## Density, Poisson's ratio, effective electron mass and Debye temperature across crystals of four elements

We calculate the density, Poisson's ratio, effective electron mass and Debye temperature of 7 crystals of four elements with PBEsol, running the unnamed code, and collect the results in this table.

```
crystal      structure  density (g/cm³)  Poisson's ratio  electron mass (mₑ)  elastic Debye temperature (K)
Mg2GeSnAs4         I-4              4.3            0.312               0.059                          260.1
Sc4PdPt3Sb4      P-43m              9.0            0.297               0.969                          303.5
MgZn3Cd2O6        P31m              5.7            0.385               0.133                          330.1
Th4Se3SO4         I4mm              9.5            0.287               0.458                          332.6
AlGa2In3P6        P31m              4.2            0.279               0.130                          352.5
Lu6AlGaO12         R-3              8.9            0.312               0.433                          411.1
LuScAs2O8        I-4m2              5.7            0.303               0.474                          498.8
```

A larger effective electron mass generally goes with a higher density in this table. Compare LuScAs2O8 with Lu6AlGaO12: LuScAs2O8 has a larger effective electron mass (0.474 mₑ against 0.433 mₑ), and still its density is lower (5.7 g/cm³ against 8.9 g/cm³). AlGa2In3P6 shows the lowest density (4.2 g/cm³), while Th4Se3SO4 shows the highest (9.5 g/cm³).